Point defects in crystals that contain nitrogen and their calculated change in volume per atom and distance to the site's neighbours

Calculations with PBE in VASP 6.6.1 supply the change in volume per atom and distance to the site's neighbours of the 10 point defects in crystals that contain nitrogen shown below.

```
crystal	crystal structure	defect	change in volume (%)	mean distance to neighbours (Å)
WMoN2	P3m1	25% S, −1.6% biaxial strain in the (0001) plane	8.0	2.52
Ti4AlN3	P6_3/mmc	16.7% As	8.0	2.71
ZrN	rock salt	12.5% P	6.8	2.49
GeSn2N4	Pm	S-doped, cell of 28 atoms	4.7	2.46
TaN	P6_3/mmc	6.25% S	2.7	2.38
Sc3Al2N5	R-3m	Cd-doped, cell of 40 atoms	2.6	2.28
YScN2	C2/m	16.7% C	2.0	2.41
HfTi3N4	P4/mmm	12.5% C	0.9	2.13
Ti2CN	Imm2	25% O	0.1	2.23
AlGaIn2N4	Pm	Si-doped, cell of 32 atoms	-0.7	1.79
```

A tendency is apparent: the distance to the site's neighbours is mostly larger in those crystals where the change in volume per atom is larger. Compare TaN with 6.25% S and YScN2 with 16.7% C: the change in volume per atom is larger for TaN with 6.25% S (2.7 % against 2.0 %), whereas the distance to the site's neighbours of TaN with 6.25% S is smaller (2.38 Å against 2.41 Å). This does not follow the tendency. Of the crystals in the table, Ti4AlN3 with 16.7% As has the largest distance to the site's neighbours, at 2.71 Å, and Si-doped AlGaIn2N4 the smallest, at 1.79 Å.